Calculated density of states near the Fermi level, Fermi velocity, band gap and volume per atom for crystals that contain cadmium

The table lists density of states near the Fermi level, Fermi velocity, band gap and volume per atom for 8 crystals that contain cadmium, all calculated with SCAN in VASP.

```
crystal  structure  DOS within 0.2 eV of the Fermi level (states/eV per atom)  mean Fermi velocity (×10⁵ m/s)  band gap (eV)  volume per atom (Å³)
Li2CdSn      P-6m2                                                        0.5                             9.3            0.0                 20.84
Li2CdPb      P-6m2                                                        0.5                             9.1            0.0                 21.80
Li2CdGe      P-6m2                                                        0.4                             8.5            0.0                 18.44
Li3Cd        Fm-3m                                                        0.4                             8.1            0.0                 17.76
BaCd     CsCl type                                                        0.7                             6.3            0.0                 37.29
SrCd     CsCl type                                                        0.7                             6.3            0.0                 32.29
CdTe     rock salt                                                        0.4                             5.4            0.0                 27.86
CdH2      fluorite                                                        0.3                             4.7            0.0                 10.72
```

Range of volume per atom: from 10.72 Å³ for CdH2 up to 37.29 Å³ for BaCd. On the whole, volume per atom and density of states near the Fermi level rise together. Where the volume per atom is larger, the density of states near the Fermi level is mostly higher too. Not every pair follows the tendency. The volume per atom of CdTe is larger than that of Li2CdSn (27.86 Å³ versus 20.84 Å³), while its density of states near the Fermi level of 0.4 states/eV per atom is lower than the 0.5 states/eV per atom of Li2CdSn. Replacing one element by the next one down its group raises the volume per atom every time: Li2CdGe 18.44 Å³, Li2CdSn 20.84 Å³, Li2CdPb 21.80 Å³.